Here we collect 10 titanium-doped crystals and list their gap between filled and empty levels and substitution energy. All values were calculated with PBE+D3(BJ), using GPAW.

| crystal | crystal structure | defect | gap between filled and empty levels (eV) | substitution energy (eV) |
|---|---|---|---|---|
| BiSbTe3 | R3m | Ti-doped, cell of 35 atoms | 0.00 | -0.52 |
| HfS2 | CdI2 type | Ti-doped, cell of 27 atoms | 0.62 | 1.01 |
| HfSnSe2S2 | Pm | Ti-doped, cell of 24 atoms | 0.00 | 0.85 |
| PtSnSeS3 | Pm | Ti-doped, cell of 24 atoms | 0.24 | -1.80 |
| Sn2SeS3 | P3m1 | Ti-doped, +1% biaxial strain in the (0001) plane, cell of 24 atoms | 0.13 | -1.74 |
| BiSb3Te6 | Cm | Ti-doped, cell of 30 atoms | 0.00 | -0.95 |
| Hf3Se5S | P3m1 | Ti-doped, cell of 36 atoms | 0.10 | 1.00 |
| PtSeS | P3m1 | Ti-doped, cell of 24 atoms | 0.11 | -1.90 |
| Sb2SeSI2 | P2_1/m | Ti-doped, cell of 24 atoms | 0.05 | -1.24 |
| HfPtSnSe6 | P3m1 | Ti-doped, cell of 36 atoms | 0.00 | -1.88 |

Of all the crystals listed, Ti-doped HfS2 has the highest substitution energy (1.01 eV) and Ti-doped PtSeS the lowest (-1.90 eV). Sorting the table by gap between filled and empty levels does not put the substitution energy in any recognisable order.